### Computed values for films with (0001) faces: surface energy and maximum atomic spin moment

Calculations with PBEsol in FLEUR MaX-R8.1 give the surface energy and maximum atomic spin moment for each of the 11 films with (0001) faces in the table.

| crystal | crystal structure | film | surface energy (J/m²) | max. spin moment of an atom (μB) |
|---|---|---|---|---|
| Co2Ni(0001) | CdI2 type | 6.0 Å | 2.705 | 1.7 |
| Ce2O3(0001) | P-3m1 | 11.9 Å | 0.811 | 0.9 |
| Fe3Sn(0001) | P6_3/mmc | 6.4 Å | 1.688 | 2.3 |
| EuMg2Bi2(0001) | P-3m1 | 15.3 Å | 0.550 | 6.8 |
| Co(0001) | P6_3/mmc | 9.9 Å | 2.504 | 1.7 |
| Fe3Ni2(0001) | R-3m | 12.1 Å | 2.627 | 3.0 |
| Pr(0001) | hcp | 5.6 Å | 1.018 | 2.1 |
| TiOF(0001) | R-3m | 17.3 Å | 0.244 | 0.8 |
| Gd2O3(0001) | P-3m1 | 5.8 Å | 0.865 | 6.9 |
| Mn3Sn(0001) | P6_3/mmc | 6.4 Å | 1.949 | 2.3 |
| CoNi2(0001) | CdI2 type | 6.0 Å | 2.195 | 1.8 |

Sorting the crystals by surface energy leaves the maximum atomic spin moment without any clear order, so the two appear unrelated in this set. The highest surface energy belongs to Co2Ni(0001), at 2.705 J/m². The lowest surface energy belongs to TiOF(0001), at 0.244 J/m².